Calculated electron affinity, band gap and ionisation energy of films that contain phosphorus

Below are calculated electron affinity, band gap and ionisation energy for 8 films that contain phosphorus. The values come from LDA calculations run in CP2K 2026.2. The structures used here come from an earlier relaxation with r2SCAN.

| crystal | crystal structure | film | electron affinity (eV) | band gap (eV) | ionisation energy (eV) |
|---|---|---|---|---|---|
| ZnSiP2(110) | I-42d | 9.5 Å | 4.78 | 0.981 | 5.76 |
| InBP2(11-20) | P3m1 | 7.2 Å | 4.45 | 0.619 | 5.07 |
| AlInP2(100) | P-4m2 | 18.0 Å | 4.43 | 1.000 | 5.43 |
| In3As2P(100) | Imm2 | 8.5 Å | 4.22 | 0.899 | 5.12 |
| In3SbAsP(010) | Cm | 8.7 Å | 4.13 | 0.886 | 5.02 |
| Ga2InP3(110) | Cmc2_1 | 11.6 Å | 4.06 | 1.447 | 5.51 |
| AlGa3PN3(010) | Cm | 6.7 Å | 4.00 | 1.577 | 5.58 |
| Al4As3P(010) | Cm | 9.9 Å | 3.93 | 1.665 | 5.60 |

ZnSiP2(110) has the largest electron affinity in the table (4.78 eV), and Al4As3P(010) has the smallest electron affinity (3.93 eV). Crystals with a larger band gap tend to have a smaller electron affinity. ZnSiP2(110) has a larger band gap than In3SbAsP(010), 0.981 eV against 0.886 eV, but a larger electron affinity, 4.78 eV against 4.13 eV. This runs against the trend. Of the entries, 3 contain arsenic. Their mean electron affinity is 4.09 eV, compared with 4.34 eV for the remainder.